The table lists density of states near the Fermi level and work function for 10 films that contain indium, calculated with optB86b-vdW in VASP. Structures: relaxed with PBEsol prior to the calculations reported here.

| crystal | crystal structure | film | DOS within 0.2 eV of the Fermi level (states/eV per atom) | work function (eV) |
|---|---|---|---|---|
| In4Au3Sn8(001) | – | 10 Å, In at the surface | 0.53 | 4.0 |
| In2WMoAs2(010) | C2/m | 8.3 Å | 0.64 | 4.3 |
| InCu2Ag(001) | – | 9 Å, In at the surface | 0.33 | 4.4 |
| Ta2AlGa4In(100) | – | 8 Å, In at the surface | 0.55 | 4.6 |
| InNi2Pd2SnSb2(100) | – | 7 Å, Sn at the surface | 0.48 | 4.6 |
| InNiPdSb(100) | – | 7 Å, In at the surface | 0.44 | 4.6 |
| InN(110) | rock salt | 9.8 Å | 0.15 | 4.6 |
| InPd(110) | CsCl type | 13.8 Å | 0.42 | 4.7 |
| GaInNi2Pd2Sb2(100) | – | 7 Å, Ga at the surface | 0.44 | 4.7 |
| InNi2AuPd2Sb2(100) | – | 7 Å, Au at the surface | 0.64 | 4.7 |

In this set, the work function shows no clear dependence on the density of states near the Fermi level.